Table: band gaps for crystals with the half-Heusler structure

The table lists band gaps for 7 crystals with the half-Heusler structure, calculated with PBEsol in Elk. The geometries are those relaxed beforehand with r2SCAN. Unlike the other values, the mean atomic mass follows directly from the formula.

| crystal | band gap (eV) | mean atomic mass (u) |
|---|---|---|
| VCoSi | 0.545 | 46 |
| ZnAgP | 0.000 | 68 |
| NbRuP | 0.203 | 75 |
| ScPdAs | 0.484 | 75 |
| ScPdSb | 0.279 | 91 |
| ZnHgP | 0.000 | 99 |
| TaRuP | 0.510 | 104 |

Averaged over the 4 crystals that contain phosphorus, the band gap is 0.178 eV. The others average 0.436 eV. In this set, band gaps do not follow mean atomic masses in any clear way. Band gaps from PBEsol usually come out smaller than measured ones.